### Films that contain selenium compared by electron affinity, ionisation energy and minimum direct gap

With PBEsol in CP2K, we calculate the electron affinity, ionisation energy and minimum direct gap of 6 films that contain selenium and list them below. Before these calculations, we relax the crystal structures with HSE06.

\begin{tabular}{lrrrrr}
\hline
crystal & crystal structure & film & electron affinity (eV) & ionisation energy (eV) & minimum direct gap (eV) \\
\hline
La2SeNF(110) & C2/m & 11.4 Å & 2.60 & 4.52 & 2.045 \\
ZnCd4Te4Se(100) & I-4m2 & 6.7 Å & 3.90 & 5.20 & 1.296 \\
ZnAl4As4Se(11-20) & R3m & 6.0 Å & 4.81 & 5.21 & 0.392 \\
Cd4HgTe4Se(100) & Imm2 & 6.8 Å & 3.87 & 5.23 & 1.368 \\
CdHg2Se2S(100) & Cmc2\_1 & 12.8 Å & 4.72 & 5.49 & 0.771 \\
SrAlGaSe4(100) & P4/nbm & 11.5 Å & 4.12 & 6.08 & 2.057 \\
\hline
\end{tabular}

On the whole, the crystals with the larger minimum direct gap have the smaller electron affinity. Compare SrAlGaSe4(100) and Cd4HgTe4Se(100). The minimum direct gap of SrAlGaSe4(100) is larger, 2.057 eV against 1.368 eV, but its electron affinity is larger: 4.12 eV against 3.87 eV.